# Calculated density and lattice parameter a for crystals of space group Pc

Calculations with MACE-MPA-0+D3(BJ), performed in MACE, provide the density and lattice parameter a of the 10 crystals of space group Pc tabulated below. The mean atomic mass is obtained from the formula of each compound and is therefore not an outcome of the calculations.

```
crystal      density (g/cm³)  mean atomic mass (u)  a (Å)
MgZnCd2Se4               4.9                  78.8  6.916
NaLiNb2Br12              4.2                  73.4  6.570
ZnAg2SiS4                4.4                  54.7  6.453
ZrHfSe4                  7.3                  97.6  6.380
ZrHfS4                   5.7                  66.3  6.057
Li2AlGaO4                3.4                  21.8  4.981
HfTiO4                   7.4                  48.4  4.964
PdPtCl4                  5.4                  73.9  4.956
HfGeO4                   8.3                  52.5  4.868
TaNbP2                   9.3                  84.0  4.633
```

- The lattice parameter a ranges from 4.633 Å for TaNbP2 to 6.916 Å for MgZnCd2Se4.
- Crystals with a higher density tend to have a smaller lattice parameter a, although the relation is not strict.
- A counterexample is provided by MgZnCd2Se4 and Li2AlGaO4. The former has the higher density, 4.9 g/cm³ as opposed to 3.4 g/cm³, but the larger lattice parameter a, 6.916 Å as opposed to 4.981 Å.
- ZrHfSe4 and PdPtCl4 also depart from the tendency. The density of ZrHfSe4 is higher (7.3 g/cm³ compared with 5.4 g/cm³), but its lattice parameter a is larger, at 6.380 Å against 4.956 Å for PdPtCl4.
- Although the density of ZrHfSe4 (7.3 g/cm³) is close to that of HfTiO4 (7.4 g/cm³), the two differ clearly in lattice parameter a, with 6.380 Å against 4.964 Å.
- A comparison of group means shows that the 3 crystals that contain oxygen average 4.938 Å in lattice parameter a, and the others 5.995 Å.